Crystals of four elements: calculated maximum zone-centre phonon frequency without LO shift and elastic constant C11

Using SevenNet-l3i5 as implemented in SevenNet 0.13.0, we computed the maximum zone-centre phonon frequency without LO shift and elastic constant C11 of 7 crystals of four elements. The table below summarizes these values. The column for mean atomic mass is derived from each formula and does not depend on the calculations.

```
crystal,"max. phonon at Γ, no LO shift (cm⁻¹)",mean atomic mass (u),C11 (GPa)
NaYGe2O6 (P4/mmm),758.1,35.3,296.2
Co3RuSi3Ge (R3),398.8,54.3,273.1
Ba2CdHgO4 (P4/mmm),575.6,81.5,105.6
TaVSiC (R3m),603.5,68.0,246.2
Zr3Hf3AlPb (R-3),215.1,130.4,130.9
Sr2NiCuSb2 (P-6m2),168.4,90.2,102.6
ZrHfAl4C5 (R3m),757.6,39.8,350.9
```

There is a broad tendency for the elastic constant C11 to be lower in crystals whose mean atomic mass is higher. Compare Zr3Hf3AlPb with Ba2CdHgO4. The mean atomic mass is higher for Zr3Hf3AlPb (130.4 u against 81.5 u), but the elastic constant C11 of Zr3Hf3AlPb is higher (130.9 GPa against 105.6 GPa). Among these crystals, ZrHfAl4C5 has the highest elastic constant C11 at 350.9 GPa, while Sr2NiCuSb2 has the lowest at 102.6 GPa.